The mean nearest-neighbour distance, formation energy and density shown for the following 18 crystals that contain tungsten were obtained by calculation, with r2SCAN+D3(BJ)-ATM as the method and the unnamed code as the code. The column for mean atomic mass needs no calculation, since the formula determines it.

| crystal | mean nearest-neighbour distance (Å) | formation energy (eV/atom) | mean atomic mass (u) | density (g/cm³) |
|---|---|---|---|---|
| WSe2 (P6_3/mmc) | 2.53 | −0.620 | 114 | 9.09 |
| WSe2 (P6_3mc) | 2.53 | −0.616 | 114 | 9.00 |
| W2MoGe6 (C222) | 2.64 | 0.090 | 100 | 11.13 |
| WMoSe4 (P-6m2) | 2.53 | −0.688 | 99 | 7.93 |
| TaWTeS3 (P3m1) | 2.49 | −0.882 | 98 | 7.95 |
| W2MoSiGe5 (C2) | 2.61 | 0.034 | 95 | 10.78 |
| WSiGe (P3_212) | 2.60 | −0.018 | 95 | 11.21 |
| WSiGe (I4mm) | 2.61 | −0.107 | 95 | 11.17 |
| ReW3Se3S5 (P3m1) | 2.44 | −0.704 | 95 | 8.19 |
| W2MoSi3Ge3 (C2) | 2.59 | −0.100 | 85 | 10.07 |
| WMoSe2S2 (P-6m2) | 2.47 | −0.862 | 84 | 7.15 |
| TaWS4 (Cm) | 2.42 | −1.130 | 82 | 7.27 |
| RuWN2 (P3m1) | 2.07 | 0.055 | 78 | 12.96 |
| TaWMo2N4 (Pmm2) | 2.17 | −0.629 | 77 | 12.43 |
| Hf2NbWO8 (Cm) | 1.99 | −2.974 | 63 | 8.16 |
| WSiC2 (P3m1) | 1.93 | 0.163 | 59 | 8.53 |
| NbWO4 (P-6m2) | 2.05 | −2.213 | 57 | 7.92 |
| WSi3O8 (Immm) | 1.79 | −2.502 | 33 | 6.33 |

Crystals with a higher density tend to have a higher formation energy as well. One exception is TaWMo2N4. Its density of 12.43 g/cm³ is higher than the 8.53 g/cm³ of WSiC2, but its formation energy, −0.629 eV/atom, is lower than that of WSiC2, 0.163 eV/atom. A further case is Hf2NbWO8 compared with WMoSe2S2. Although Hf2NbWO8 has the higher density (8.16 g/cm³ versus 7.15 g/cm³), its formation energy is lower, at −2.974 eV/atom versus −0.862 eV/atom. Of all entries, Hf2NbWO8 shows the lowest formation energy, −2.974 eV/atom, while WSiC2 shows the highest, 0.163 eV/atom.